The table that follows gives calculated values of density of states near the Fermi level and work function for 16 films with (0001) faces. All calculations were run in CP2K 2026.2 with PBE.

| crystal | crystal structure | film | DOS within 0.2 eV of the Fermi level (states/eV per atom) | work function (eV) |
|---|---|---|---|---|
| AlCo2Si2(0001) | P-3m1 | 9.3 Å | 0.279 | 4.9 |
| Mg2AlAu(0001) | – | 8 Å, Al at the surface | 0.306 | 4.2 |
| Cu(0001) | – | 15 Å, Cu at the surface | 0.340 | 4.8 |
| Cu5Pd2(0001) | – | 15 Å, Pd at the surface | 0.379 | 5.2 |
| Ga3Ni2(0001) | P-3m1 | 9.8 Å | 0.381 | 4.4 |
| NiSi2(0001) | CdI2 type | 15.9 Å | 0.448 | 5.5 |
| Ta3Mo2Si10(0001) | – | 11 Å, Mo at the surface | 0.562 | 4.4 |
| Ti2Ta3Si10(0001) | – | 11 Å, Ti at the surface | 0.745 | 4.0 |
| SnBi(0001) | – | 8 Å, Sn at the surface | 0.838 | 4.3 |
| TaGe2(0001) | P6_222 | 6.7 Å | 0.937 | 4.4 |
| Nb2Mn(0001) | – | 11 Å, Nb at the surface | 1.022 | 3.4 |
| ZrNb3Mn2(0001) | – | 11 Å, Zr at the surface | 1.023 | 2.7 |
| Ru(0001) | hcp | 8.6 Å | 1.280 | 5.1 |
| Rh(0001) | hcp | 17.5 Å | 1.899 | 5.3 |
| Sc3Cd(0001) | P6_3/mmc | 7.8 Å | 2.028 | 3.7 |
| Pd(0001) | hcp | 4.6 Å | 2.366 | 5.1 |

At the upper end of the work function values stands NiSi2(0001) with 5.5 eV. The lower end is held by ZrNb3Mn2(0001), with 2.7 eV. No clear relation between work function and density of states near the Fermi level emerges from this table. A close match in work function does not guarantee a similar density of states near the Fermi level. For Cu5Pd2(0001) and Rh(0001), the work function is 5.2 eV and 5.3 eV, whereas the density of states near the Fermi level is 0.379 states/eV per atom and 1.899 states/eV per atom.